# Crystals of space group Cm: calculated mean nearest-neighbour distance and density

Calculations with PBEsol, run in Quantum ESPRESSO 7.5, gave the mean nearest-neighbour distance and density of 10 crystals of space group Cm, which are listed in the table. The mean atomic mass was derived from the formula of each crystal rather than calculated.

| crystal | mean atomic mass (u) | mean nearest-neighbour distance (Å) | density (g/cm³) |
|---|---|---|---|
| TiNbCN | 41.70 | 2.1393 | 6.796 |
| Cd2Sn2SeS3 | 79.67 | 2.7233 | 5.909 |
| Ga2AsN | 57.09 | 2.1188 | 5.766 |
| AlGa2InSb4 | 96.04 | 2.6665 | 5.300 |
| Ga3InSb2P2 | 78.68 | 2.4538 | 5.163 |
| Al2GaSb3As4P2 | 70.88 | 2.4837 | 4.991 |
| Sc3InO6 | 34.57 | 2.0370 | 4.711 |
| ZrTiO4 | 33.85 | 1.9081 | 4.242 |
| Si3Ge | 39.22 | 2.3503 | 3.038 |
| Si5Ge | 35.51 | 2.3506 | 2.688 |

The mean nearest-neighbour distance ranged from 1.9081 Å for ZrTiO4 to 2.7233 Å for Cd2Sn2SeS3, so these two crystals had the smallest and the largest mean nearest-neighbour distance in the set. A higher mean atomic mass tended to go with a larger mean nearest-neighbour distance in this set. Comparing Ga2AsN with Si5Ge went against the tendency: the mean atomic mass of Ga2AsN was higher (57.09 u against 35.51 u), yet its mean nearest-neighbour distance was smaller (2.1188 Å against 2.3506 Å).